## Shear modulus and transverse speed of sound for a set of crystals of three elements

For 6 crystals of three elements, shear modulus and transverse speed of sound were computed at the CHGNet 0.3.0+D3(BJ) level using the chgnet package and are summarized in the table.

| crystal | shear modulus (GPa) | transverse speed of sound (km/s) |
|---|---|---|
| Cd4TeS3 (P-43m) | 7.57 | 1.220 |
| HfWO5 (Cc) | 50.04 | 2.441 |
| Hg2SeS (R3m) | 9.14 | 1.087 |
| Mg2SeS (R3m) | 4.93 | 1.335 |
| Cd4Te3S (P-43m) | 1.44 | 0.507 |
| Zn2SeS (R3m) | 14.76 | 1.760 |

The highest shear modulus is found for HfWO5, the lowest shear modulus for Cd4Te3S. A higher shear modulus is mostly accompanied by a higher transverse speed of sound. Compared with Mg2SeS, Hg2SeS has a higher shear modulus (9.14 GPa against 4.93 GPa), while its transverse speed of sound is lower (1.087 km/s against 1.335 km/s).